### Computed density, formation energy and lattice parameter a for crystals of space group P4/mmm that contain copper

For 8 crystals of space group P4/mmm that contain copper we calculated the density, formation energy and lattice parameter a with vdW-DF-cx, using SIESTA. The results are collected in the table below. Mean atomic masses were computed from the chemical formulae and do not depend on the calculations.

| crystal | density (g/cm³) | mean atomic mass (u) | formation energy (eV/atom) | a (Å) |
|---|---|---|---|---|
| CaCuO2 | 4.821 | 33.91 | −2.083 | 3.86 |
| AlCuO2 | 4.825 | 30.63 | −1.427 | 3.63 |
| MgCuO2 | 4.878 | 29.96 | −1.563 | 3.77 |
| Cu4BN2Cl | 5.668 | 41.06 | 0.053 | 3.95 |
| La2AlCu | 6.167 | 92.09 | −0.185 | 3.61 |
| Ni2Cu3 | 9.323 | 61.60 | 0.044 | 2.48 |
| NiCu6Pt | 11.181 | 79.38 | −0.047 | 3.63 |
| CuIr | 16.236 | 127.88 | 0.280 | 2.66 |

The density broadly decreases as the lattice parameter a increases across the table. This tendency is not without exceptions. Cu4BN2Cl has a larger lattice parameter a than AlCuO2 (3.95 Å against 3.63 Å), yet its density is higher (5.668 g/cm³ against 4.825 g/cm³). A similar lattice parameter a does not imply a similar density: La2AlCu and NiCu6Pt, at 3.61 Å and 3.63 Å, have densities of 6.167 g/cm³ and 11.181 g/cm³ respectively. The 3 crystals that contain oxygen have a mean lattice parameter a of 3.75 Å, compared with 3.27 Å for the remainder.